### Calculated shear modulus, minimum optical phonon frequency, formation energy and mean nearest-neighbour distance of crystals that contain nitrogen

This table collects the shear modulus, minimum optical phonon frequency, formation energy and mean nearest-neighbour distance of 13 crystals that contain nitrogen. Each value was calculated in UPET 0.3.1 with PET-OMAD-S.

| crystal | shear modulus (GPa) | min. optical phonon at Γ (cm⁻¹) | formation energy (eV/atom) | mean nearest-neighbour distance (Å) |
|---|---|---|---|---|
| Hf5C2N3 (R-3m) | 166.58 | 78.1 | -1.64 | 2.26 |
| Y2ScAlN4 (P2/m) | 108.99 | -42.2 | -1.64 | 2.24 |
| Y3Sc2GaN6 (P3m1) | 93.18 | 69.8 | -1.60 | 2.30 |
| Y2ScAlN4 (Cmmm) | 115.23 | -211.7 | -1.55 | 2.22 |
| Ca3SbN (Pm-3m) | 53.61 | 116.1 | -1.19 | 2.60 |
| Nb5MoN6 (Amm2) | 170.14 | 159.0 | -1.18 | 2.18 |
| V2WN3 (P-62c) | 226.26 | 195.5 | -1.15 | 2.09 |
| ScGa4InN6 (Cm) | 72.31 | 95.0 | -0.66 | 1.97 |
| Zn3Al2Ge3N8 (Cmm2) | 82.30 | 110.5 | -0.44 | 1.86 |
| Al2InAs2N (I-4m2) | 34.50 | 56.7 | -0.35 | 2.26 |
| Ga7P3N4 (R3m) | 56.71 | 46.2 | -0.30 | 2.06 |
| ZrSn5N8 (F-43m) | 95.17 | 104.1 | -0.21 | 2.12 |
| InB5As3N3 (Cm) | 82.78 | 127.9 | -0.19 | 1.67 |

The formation energy of V2WN3 is -1.15 eV/atom and that of Ga7P3N4 is -0.30 eV/atom, a clear difference, even though their mean nearest-neighbour distance is nearly equal at 2.09 Å and 2.06 Å. In general, a larger mean nearest-neighbour distance goes with a lower formation energy, although the trend is not strict. One counterexample is Ca3SbN, whose mean nearest-neighbour distance of 2.60 Å is larger than that of Y2ScAlN4 (P2/m) (2.24 Å). Its formation energy of -1.19 eV/atom is nevertheless higher than the -1.64 eV/atom found for Y2ScAlN4 (P2/m). Averaged over the 3 crystals that contain yttrium, the formation energy is -1.60 eV/atom. For the remaining crystals the mean is -0.73 eV/atom. Imaginary phonon frequencies are listed in the table as negative values. Any such entry indicates that the structure, as given, is not stable.